Here I report calculated shear modulus and minimum direct gap for 12 crystals of three elements. All values come from PBEsol calculations carried out in VASP.

```
crystal                shear modulus (GPa)  minimum direct gap (eV)
SrBi2O6 (P-31m)                      35.86                    1.546
Ga3AlAs4 (P-43m)                     41.98                    0.745
RbCdP (P4/nmm)                       17.51                    0.568
NbGaO4 (Pmc2_1)                      19.48                    2.079
TaCu3S4 (P-43m)                      27.48                    2.319
Rb2TeBr6 (Fm-3m)                      6.51                    2.128
ZnSnO3 (R32)                         56.45                    1.198
Mg3PCl3 (Pm-3m)                      37.59                    2.319
In3BiO6 (R3)                         52.53                    2.287
TiRuTe (half-Heusler)                58.40                    1.350
SnPb3Te4 (Cmmm)                      28.29                    0.260
Li2CuI3 (P-3m1)                      13.97                    1.836
```

In these data, knowing the shear modulus of a crystal says little about its minimum direct gap. TiRuTe shows the highest shear modulus in the table, 58.40 GPa, while Rb2TeBr6 shows the lowest, 6.51 GPa.